# Calculated density of states near the Fermi level and defect formation energy of point defects in crystals that contain boron

This page collects calculated density of states near the Fermi level and defect formation energy for 14 point defects in crystals that contain boron. The calculations were carried out in Quantum ESPRESSO at the PBEsol level.

```
crystal    crystal structure                                              defect  DOS within 0.4 eV of the Fermi level (states/eV per atom)  defect formation energy (eV)
AlBSbN                   R3m                         B vacancy, cell of 27 atoms                                                      0.127                         −1.00
LaYB4C4                 P4/m                         Y vacancy, cell of 39 atoms                                                      0.139                          3.97
ReB2                P6_3/mmc                    O interstitial, cell of 55 atoms                                                      0.206                          2.87
Mn2Co21B6              Fm-3m  Mn-on-Co antisite (14-fold site), cell of 29 atoms                                                      1.146                          0.02
Ni2B                  I4/mcm                  B-on-Ni antisite, cell of 24 atoms                                                      0.514                          1.01
Sc2BC2                I4/mmm                   He interstitial, cell of 26 atoms                                                      0.326                          1.93
YB2                   P6/mmm                    O interstitial, cell of 25 atoms                                                      0.287                         −2.23
La4B2N5                 C2/m         La vacancy (10-fold site), cell of 32 atoms                                                      0.153                          5.29
MgBC                   P-6m2                   C-on-B antisite, cell of 36 atoms                                                      0.173                          2.30
LaCo2B2               I4/mmm                 La-on-Co antisite, cell of 25 atoms                                                      0.577                          6.67
Ti2TaNbB8               Pmmm           B vacancy (site 1 of 2), cell of 23 atoms                                                      0.174                          1.52
VMoB4                   Pmmm           B vacancy (site 2 of 2), cell of 23 atoms                                                      0.391                         −0.27
MnB2                  P6/mmm                    O interstitial, cell of 25 atoms                                                      0.386                          3.28
B5As2N3                  R3m           N vacancy (site 3 of 3), cell of 39 atoms                                                      0.060                          1.05
```

When the defect formation energy and the density of states near the Fermi level are compared across the table, no consistent relation is found. Among the listed crystals, 3 contain lanthanum. Their mean defect formation energy is 5.31 eV, against 0.95 eV for the others. In the defect energies, the defects are neutral and the atoms are exchanged with the pure elements.